Table of formation energy, band gap and volume per atom for crystals of space group R3

Below are calculated formation energy, band gap and volume per atom for 14 crystals of space group R3. Method: LDA, program: VASP 6.6.1.

```
crystal    formation energy (eV/atom)  band gap (eV)  volume per atom (Å³)
Co3IrSi4                      −0.7138           0.00                  11.1
Cd6TeSe5                      −0.4990           0.43                  28.2
CoGeBi2O6                     −1.5290           0.00                  11.5
AgAu3Sn4                      −0.1237           0.00                  20.9
Li7TaSe6                      −1.0888           0.70                  18.7
HfTiMn2O6                     −2.7391           0.63                  10.6
Zn6TeSe5                      −0.6017           1.15                  22.6
Os4Si3Ge                      −0.2723           0.43                  13.6
SiGe7                          0.1224           0.00                  20.0
Hg6TeSe5                      −0.1713           0.00                  29.0
Al4CuPt3                      −0.8820           0.00                  13.9
Ir4Si3Ge                      −0.5158           0.00                  13.4
ScAl5N6                       −1.7443           3.74                  10.8
Ag2BiAsO6                     −0.9872           0.00                  12.7
```

Hg6TeSe5 has the largest volume per atom in the table at 29.0 Å³, and HfTiMn2O6 the smallest at 10.6 Å³. As a rule, though with exceptions, the formation energy is higher where the volume per atom is larger. This does not hold for Cd6TeSe5 and SiGe7, though: the volume per atom of Cd6TeSe5 is larger (28.2 Å³ compared with 20.0 Å³), yet its formation energy is lower than that of SiGe7 (−0.4990 eV/atom compared with 0.1224 eV/atom). Averaged over the 3 crystals that contain tellurium, the volume per atom is 26.6 Å³. For the rest it is 14.3 Å³.

One thing to remember: LDA tends to underestimate band gaps relative to measurement.